### Computed net spin moment per atom and density in a set of crystals that contain cobalt

Listed here are 12 crystals that contain cobalt together with their net spin moment per atom and density. The values were computed with PBE in VASP. The mean atomic mass in the table is not a result of the calculations. It follows directly from the chemical formula. PBE usually gives volumes slightly larger than measured, and so densities slightly too low.

```
crystal              net moment per atom (μB)  density (g/cm³)  mean atomic mass (u)
MnCo2Ni (Pmma)                            1.3             8.73                 57.87
Fe14CoPd (Pm-3m)                          2.3             8.25                 59.20
Co3AgW2 (R-3m)                            0.7            13.46                108.72
Co21Pt2B6 (Fm-3m)                         0.9             9.70                 58.37
MnCoB8 (P2/m)                             0.1             4.60                 20.04
MnFeCo9Pt (P3m1)                          1.7             9.97                 69.69
Co5Cu (Cm)                                1.3             8.99                 59.70
Co3Ni2Ru (P3m1)                           0.9             9.52                 65.88
Cd3CoAgPt3 (P4mm)                         0.2            13.21                136.16
AlCoNiCu (F-43m)                          0.3             7.37                 52.04
MnFe4Co2Pt (P4/mmm)                       2.1            10.03                 73.91
Cd3CoSeS3 (Amm2)                          0.4             4.78                 71.41
```

Among these crystals the density is highest for Co3AgW2 (13.46 g/cm³) and lowest for MnCoB8 (4.60 g/cm³). In general, the mean atomic mass is higher where the density is higher. Against the tendency, Co21Pt2B6 shows a higher density than Cd3CoSeS3 (9.70 g/cm³ against 4.78 g/cm³) together with a lower mean atomic mass (58.37 u against 71.41 u). Comparing Cd3CoSeS3 with Co21Pt2B6: the mean atomic mass is higher for Cd3CoSeS3, but so is the volume per atom, 24.83 Å³ against 9.99 Å³. With density given by mass over volume per atom, the greater volume makes Cd3CoSeS3 the less dense of the two.